Table 1 lists the mean nearest-neighbour distance and minimum direct gap of 11 crystals of four elements. I calculated all values with PBE in VASP.

| crystal | mean nearest-neighbour distance (Å) | minimum direct gap (eV) |
|---|---|---|
| ZnCd2PbSe4 (P3m1) | 2.644 | 0.953 |
| ZrSnPb2O6 (Fm-3m) | 2.243 | 2.463 |
| ZnHgC2O6 (R-3) | 1.495 | 2.381 |
| YSc2InN4 (I4/mmm) | 2.327 | 0.700 |
| YBi2IO4 (P4/mmm) | 2.457 | 1.791 |
| NaSbTeSe (R3m) | 2.996 | 1.179 |
| Al5GaWO12 (P1) | 1.891 | 3.094 |
| Sr2HfSnO6 (C2/m) | 2.171 | 3.908 |
| Ca2TaAlO6 (P4/mmm) | 2.054 | 2.308 |
| Rb6AlInO6 (Cm) | 2.296 | 1.921 |
| Cs3RbPt2Cl12 (P-4m2) | 2.650 | 1.992 |

As a rule, though not without exception, a crystal with a larger minimum direct gap has a smaller mean nearest-neighbour distance here. The trend breaks down for Sr2HfSnO6 relative to ZnHgC2O6. Its minimum direct gap is larger, at 3.908 eV against 2.381 eV, but its mean nearest-neighbour distance is larger, at 2.171 Å against 1.495 Å. In this set, the mean nearest-neighbour distance is largest for NaSbTeSe and smallest for ZnHgC2O6, at 2.996 Å and 1.495 Å respectively.

I note that such calculations cannot tell whether each of these crystals can actually be made, and some exist only as hypothetical structures.